Listed in the table are the volumes per atom of 11 crystals that contain germanium, computed with PBEsol using the VASP code. The mean atomic mass was not obtained from the calculations but simply worked out from each formula. Not every crystal in this list is necessarily one that can be made. Calculations of this kind cannot settle that question, and some of the crystals exist only on paper.

```
crystal        structure  volume per atom (Å³)  mean atomic mass (u)
Ge2SnTeS2           Imm2                23.217                    76
Hf8Al3Ge            P422                19.474                   132
Ni8Si7Ge              Pm                11.983                    46
Si3Ge2Sn2PbC4         P1                16.686                    60
SiGeO4            C222_1                14.640                    27
ScGeSbTe4          I-4m2                29.469                   107
Si2Ge3Sn            Imm2                23.369                    65
Cu2HgGeTe4           I-4                28.111                   114
Ge4Sn               C2/m                25.000                    82
PdSiGe            P4/nmm                16.038                    69
Zr4Si5Ge3             Cm                16.856                    60
```

Of all the crystals in the table, ScGeSbTe4 has the largest volume per atom, at 29.469 Å³, and Ni8Si7Ge the smallest volume per atom, at 11.983 Å³. Crystals with a higher mean atomic mass tend to have a larger volume per atom as well, although the trend is not strict.

Not every pair follows this pattern. Compare Hf8Al3Ge and Ge4Sn: Hf8Al3Ge has the higher mean atomic mass, 132 u to 82 u, and still its volume per atom, 19.474 Å³, is smaller than the 25.000 Å³ of Ge4Sn. We see a further exception when PdSiGe is compared with Zr4Si5Ge3. Here PdSiGe has the higher mean atomic mass, 69 u against 60 u for Zr4Si5Ge3. Its volume per atom, however, is smaller: 16.038 Å³ for PdSiGe and 16.856 Å³ for Zr4Si5Ge3. The 3 crystals that contain tellurium have a mean volume per atom of 26.932 Å³, while the rest average 18.006 Å³.